Calculated density and formation energy for crystals of three elements

For 16 crystals of three elements I calculated the density and formation energy with PBE, using Quantum ESPRESSO. The results are in the table. Unlike the other columns, the mean atomic mass came from the formula alone.

| crystal | density (g/cm³) | mean atomic mass (u) | formation energy (eV/atom) |
|---|---|---|---|
| HfW3O8 (Immm) | 10.2 | 72 | -2.18 |
| Zn4GeO5 (R3m) | 5.3 | 41 | -1.24 |
| Zn3Cd2O5 (R3m) | 5.9 | 50 | -1.19 |
| Y4GaN5 (R3m) | 4.8 | 50 | -1.18 |
| NaLiSe2 (P3m1) | 3.4 | 47 | -0.83 |
| HfTa5C6 (C2/m) | 14.0 | 96 | -0.73 |
| Ca3GeP (Pm-3m) | 2.4 | 45 | -0.60 |
| Ti2ZnPt (P4mm) | 9.4 | 89 | -0.54 |
| Cd4Te3Se (P6_3mc) | 5.5 | 114 | -0.50 |
| NaCu4S4 (P-3m1) | 4.3 | 45 | -0.38 |
| Al2AsP (Pmmm) | 3.8 | 40 | -0.27 |
| TiAl2Ag (I-4m2) | 5.3 | 52 | -0.17 |
| GaIn3Sb4 (P-43m) | 5.4 | 113 | -0.13 |
| LiMg2Ge (F-43m) | 2.8 | 32 | -0.13 |
| Hg2BiBr (P3m1) | 8.3 | 173 | -0.11 |
| Nb3V3Mn2 (R3m) | 7.8 | 68 | -0.05 |

The density ranged from 2.4 g/cm³ for Ca3GeP up to 14.0 g/cm³ for HfTa5C6. There was a general tendency for a higher density to go with a higher mean atomic mass.

One exception was HfW3O8: its density was higher than that of Cd4Te3Se (10.2 g/cm³ against 5.5 g/cm³), yet its mean atomic mass was lower (72 u against 114 u). The lower density of Cd4Te3Se despite its heavier atoms came down to volume. Each atom occupied 34.6 Å³ in Cd4Te3Se but only 11.7 Å³ in HfW3O8, and density is mean atomic mass divided by volume per atom. With almost equal density, 5.3 g/cm³ for TiAl2Ag and 5.4 g/cm³ for GaIn3Sb4, the two still differed clearly in mean atomic mass, 52 u against 113 u.